### Films that contain hafnium: surface energy and density of states near the Fermi level

13 films that contain hafnium, surface energy and density of states near the Fermi level. All values calculated with PBE in Quantum ESPRESSO.

```
crystal         crystal structure    film  surface energy (J/m²)  DOS within 0.2 eV of the Fermi level (states/eV per atom)
HfNi2Sb(10-10)           P6_3/mmc   3.7 Å                  2.065                                                       1.07
MgHf(11-20)               WC type   9.1 Å                  1.262                                                       0.82
HfMoN2(11-20)               P-6m2   9.0 Å                  1.322                                                       0.63
ZrHf3N4(100)                 Imm2   7.9 Å                  2.477                                                       0.57
HfMoSi(001)                  Pnma  16.4 Å                  2.396                                                       0.54
HfTi3N4(010)                 C2/m   6.1 Å                  2.712                                                       0.51
HfTiVN3(010)                 Imm2   4.4 Å                  1.217                                                       0.48
HfTiN2(010)                  Pmmn   8.8 Å                  1.395                                                       0.45
Hf2TiN3(110)               I4/mmm   8.9 Å                  1.442                                                       0.45
HfPtSi2(100)               Pmn2_1   6.2 Å                  1.114                                                       0.44
Zr2HfN3(001)               I4/mmm   6.9 Å                  1.429                                                       0.35
ScHf4N5(001)                 I4/m   9.0 Å                  1.468                                                       0.31
HfC(110)                rock salt   6.6 Å                  3.462                                                       0.25
```

Surface energy and density of states near the Fermi level show no clear relation in this table. Surface energy: maximum 3.462 J/m² (HfC(110)), minimum 1.114 J/m² (HfPtSi2(100)).